Listed: effective hole mass and maximum zone-centre phonon frequency without LO shift of 7 crystals that contain magnesium, computed with PBE in VASP.

<table>
<tr><th>crystal</th><th>structure</th><th>hole mass (mₑ)</th><th>max. phonon at Γ, no LO shift (cm⁻¹)</th></tr>
<tr><td>MgGeN2</td><td>Pna2_1</td><td>0.564</td><td>745.81</td></tr>
<tr><td>Mg4PdO6</td><td>R-3c</td><td>2.966</td><td>680.32</td></tr>
<tr><td>Mg2ZnO3</td><td>P-6m2</td><td>1.758</td><td>570.04</td></tr>
<tr><td>MgSiAs2</td><td>Pna2_1</td><td>0.274</td><td>388.37</td></tr>
<tr><td>BaSrMg4P4</td><td>P-3m1</td><td>0.338</td><td>354.77</td></tr>
<tr><td>Mg4HgTe5</td><td>Imm2</td><td>0.535</td><td>259.82</td></tr>
<tr><td>BaSrMg4Sb4</td><td>P-3m1</td><td>0.222</td><td>250.27</td></tr>
</table>

A higher maximum zone-centre phonon frequency without LO shift mostly goes with a larger effective hole mass here. Against this trend, the effective hole mass of MgSiAs2 (0.274 mₑ) is smaller than that of Mg4HgTe5 (0.535 mₑ), even though the maximum zone-centre phonon frequency without LO shift of MgSiAs2 (388.37 cm⁻¹) is higher than that of Mg4HgTe5 (259.82 cm⁻¹). Of all entries, Mg4PdO6 has the largest effective hole mass (2.966 mₑ) and BaSrMg4Sb4 the smallest (0.222 mₑ).